## Log entry: elastic constant C33, elastic constant C13, longitudinal speed of sound and bulk modulus of crystals that contain aluminium

Calculated values, PBEsol in VASP 6.6.1: elastic constant C33, elastic constant C13, longitudinal speed of sound and bulk modulus for 10 crystals that contain aluminium, one row per crystal.

```
crystal	structure	C33 (GPa)	C13 (GPa)	longitudinal speed of sound (km/s)	bulk modulus (GPa)
Lu2ScAlO6	R3	229.0	114.95	6.246	178.59
BeAl2SiN4	I-42m	337.2	157.92	11.028	210.95
TiAl6W	P4/mmm	276.9	56.33	6.961	132.25
AlGaCdTe4	I-4	47.4	25.53	3.132	30.17
Al6CuW	P4/mmm	180.6	84.92	5.243	119.63
Al3GaH12	R-3m	84.0	9.33	7.131	33.07
Sc2AlGaN4	R3m	485.0	96.21	9.077	225.09
AlGaNiPd	P4mm	201.2	157.23	5.379	171.62
NbAlC2	P3m1	238.9	130.94	7.619	190.79
TaAl5	P6_322	221.5	80.22	6.134	115.20
```

The bulk modulus runs from 30.17 GPa for AlGaCdTe4 up to 225.09 GPa for Sc2AlGaN4. Where the bulk modulus is higher, the elastic constant C33 is usually higher too. The rule is not strict. Lu2ScAlO6 and TiAl6W do not fit the trend: bulk modulus 178.59 GPa against 132.25 GPa, yet elastic constant C33 229.0 GPa against 276.9 GPa, so the elastic constant C33 of Lu2ScAlO6 is lower.